### Crystals of space group P-4m2 compared by band gaps

Using FLEUR with PBE, band gaps were calculated for 10 crystals of space group P-4m2. The table gives the results. Before these calculations, all structures had been relaxed using r2SCAN. The column for mean atomic mass is taken from the formula of each crystal.

```
crystal    mean atomic mass (u)  band gap (eV)
ZrTiO4                       34           2.40
ScNbO4                       34           1.91
YNbO4                        41           1.70
LaNbO4                       49           1.39
Cd2TeSe                     108           0.46
GaAlSb2                      85           0.45
SiGe3                        61           0.27
GePb2C                      125           0.00
In4SbAsP2                    90           0.00
ReW7                        184           0.00
```

Broadly, where the mean atomic mass is higher, the band gap is smaller. Cd2TeSe and SiGe3 go against this: Cd2TeSe has the higher mean atomic mass (108 u against 61 u), yet its band gap is larger, 0.46 eV against 0.27 eV. Each step down the group decreases the band gap, as the series shows: ScNbO4 1.91 eV, YNbO4 1.70 eV, LaNbO4 1.39 eV. Splitting the table, the 4 crystals that contain oxygen give a mean band gap of 1.85 eV, and the remaining ones 0.20 eV.